## Computed band gap and effective electron mass for a set of crystals of four elements

The table below lists the band gap and effective electron mass of 9 crystals of four elements, as calculated with revPBE+D3(BJ) in VASP 6.6.1. The structures used here were relaxed beforehand with PBEsol, a separate method from the one used for the properties. The mean atomic mass is not a calculated result. It follows directly from the chemical formula.

```json
[
  {"crystal": "Na2MgGeO4 (C2/m)", "mean atomic mass (u)": 26, "band gap (eV)": 2.96, "electron mass (mₑ)": 0.36},
  {"crystal": "SiGe2SnO8 (P1)", "mean atomic mass (u)": 35, "band gap (eV)": 3.49, "electron mass (mₑ)": 0.60},
  {"crystal": "AlGa2InO6 (R3)", "mean atomic mass (u)": 38, "band gap (eV)": 2.79, "electron mass (mₑ)": 0.26},
  {"crystal": "AlGa2InS6 (R3)", "mean atomic mass (u)": 47, "band gap (eV)": 1.13, "electron mass (mₑ)": 0.12},
  {"crystal": "Al2Ga5InP8 (I-4)", "mean atomic mass (u)": 48, "band gap (eV)": 1.68, "electron mass (mₑ)": 0.33},
  {"crystal": "Al2GaIn5P8 (Fmm2)", "mean atomic mass (u)": 59, "band gap (eV)": 1.42, "electron mass (mₑ)": 0.13},
  {"crystal": "Zn5TeSeS3 (C222)", "mean atomic mass (u)": 63, "band gap (eV)": 1.51, "electron mass (mₑ)": 0.15},
  {"crystal": "Zn2Cd4Se3S3 (Pc)", "mean atomic mass (u)": 76, "band gap (eV)": 1.04, "electron mass (mₑ)": 0.11},
  {"crystal": "Zn2Cd4Se3S3 (Pm)", "mean atomic mass (u)": 76, "band gap (eV)": 1.02, "electron mass (mₑ)": 0.11}
]
```

For most pairs of crystals in the table, the one whose band gap is larger also has the larger effective electron mass. Not every pair fits the tendency. The band gap of AlGa2InO6 (2.79 eV) is larger than that of Al2Ga5InP8 (1.68 eV), but the effective electron mass of AlGa2InO6, 0.26 mₑ, is smaller than the 0.33 mₑ found for Al2Ga5InP8.